# Volume per atom and density of crystals that contain carbon

We consider 14 crystals that contain carbon. Their volume per atom and density were calculated with VASP 6.6.1 at the PBE level and are listed below. Of the quantities listed, only the mean atomic mass is obtained from the formula rather than from the calculations.

```
crystal,structure,mean atomic mass (u),volume per atom (Å³),density (g/cm³)
C3N2,P-3m1,12.8,5.71,3.7
LiBC3,I4mm,10.8,6.52,2.7
Be3C,I4/mmm,9.8,6.97,2.3
CdC6,Pm-3m,26.4,8.56,5.1
PtC2,Pnnm,73.0,10.24,11.8
Ti2C5,P6/mmm,22.3,10.31,3.6
WC,NiAs type,97.9,10.63,15.3
Hf2C5,Pmmm,59.6,10.75,9.2
Zr2C3,R-3c,43.7,14.29,5.1
CaC,CsCl type,26.0,15.25,2.8
Na2C,I4/mmm,19.3,18.51,1.7
ZrTa2C2,P4mm,95.4,19.37,8.2
Yb2YC,P4/mmm,111.8,22.70,8.2
Ba3C2,P4/mbm,87.2,29.83,4.9
```

A tendency can be seen in the table: a larger volume per atom mostly comes with a higher mean atomic mass. Na2C and PtC2 form an exception: with volume per atom values of 18.51 Å³ and 10.24 Å³, the mean atomic mass of Na2C (19.3 u) is lower than that of PtC2 (73.0 u).